### Maximum atomic spin moment and density of states near the Fermi level of point defects in crystals that contain oxygen, calculated values

Calculated values of the maximum atomic spin moment and density of states near the Fermi level are reported here for 6 point defects in crystals that contain oxygen. All calculations used r2SCAN as implemented in the unnamed code. The structures used here are those obtained from an earlier relaxation with LDA.

<table>
<tr><th>crystal</th><th>crystal structure</th><th>defect</th><th>max. spin moment of an atom (μB)</th><th>DOS within 0.4 eV of the Fermi level (states/eV per atom)</th></tr>
<tr><td>Zn3CuO4</td><td>C2/m</td><td>8.33% Fe</td><td>3.742</td><td>0.137</td></tr>
<tr><td>BaSrNb2O6</td><td>Fm-3m</td><td>Fe-doped, cell of 30 atoms</td><td>3.593</td><td>0.221</td></tr>
<tr><td>TiVO4</td><td>Cmmm</td><td>V-on-Ti antisite, cell of 24 atoms</td><td>0.852</td><td>0.392</td></tr>
<tr><td>Nb2VWO8</td><td>P2/m</td><td>F-doped, cell of 24 atoms</td><td>1.154</td><td>0.362</td></tr>
<tr><td>CrPdO2</td><td>C2/m</td><td>B interstitial, cell of 33 atoms</td><td>2.240</td><td>0.251</td></tr>
<tr><td>CoO</td><td>R-3m</td><td>Ga-doped, cell of 28 atoms</td><td>2.443</td><td>0.545</td></tr>
</table>

The maximum atomic spin moment ranges from 0.852 μB for the V-on-Ti antisite in TiVO4 to 3.742 μB for Zn3CuO4 with 8.33% Fe. Maximum atomic spin moment and density of states near the Fermi level broadly run against each other in this set, with a larger maximum atomic spin moment usually matched by a lower density of states near the Fermi level. Ga-doped CoO and F-doped Nb2VWO8 run against this tendency. The maximum atomic spin moment of Ga-doped CoO is larger (2.443 μB against 1.154 μB), yet its density of states near the Fermi level is higher (0.545 states/eV per atom against 0.362 states/eV per atom).